The following table contains calculated gap between filled and empty levels and maximum shift of a host atom for 13 oxygen interstitials. The calculations used PBEsol as implemented in the unnamed code.

| crystal | crystal structure | defect | gap between filled and empty levels (eV) | max. shift of a host atom (Å) |
|---|---|---|---|---|
| SrTi2PbO6 | Pmm2 | O interstitial, cell of 41 atoms | 1.905 | 0.8 |
| ThSiO4 | I4_1/amd | O interstitial, cell of 37 atoms | 4.323 | 0.5 |
| Ga2O3 | C2/m | O interstitial, cell of 31 atoms | 2.009 | 1.0 |
| ZrTiGe2O8 | C222 | O interstitial, cell of 37 atoms | 2.762 | 0.2 |
| NbAlO4 | Pnc2 | O interstitial, cell of 49 atoms | 3.093 | 0.4 |
| AlIn5Sb6 | Pmm2 | O interstitial, cell of 25 atoms | 0.000 | 0.6 |
| Y2CN2O2 | P6_3/mmc | O interstitial, cell of 43 atoms | 2.946 | 1.0 |
| ZnSnAsP | Cc | O interstitial, cell of 33 atoms | 0.405 | 0.5 |
| SiGe3O8 | C2 | O interstitial, cell of 25 atoms | 2.829 | 0.7 |
| ZnO | P4_2/mnm | O interstitial, +3% biaxial strain in the (001) plane, cell of 33 atoms | 0.802 | 0.8 |
| CaFeP2O7 | P-1 | O interstitial, cell of 45 atoms | 0.485 | 0.7 |
| ZrSiC2 | R3m | O interstitial, cell of 65 atoms | 0.862 | 0.6 |
| MgH2 | Imma | O interstitial, cell of 73 atoms | 3.012 | 1.3 |

For these crystals, the gap between filled and empty levels and the maximum shift of a host atom appear unrelated. The maximum shift of a host atom ranges from 0.2 Å for the O interstitial in ZrTiGe2O8 to 1.3 Å for the O interstitial in MgH2.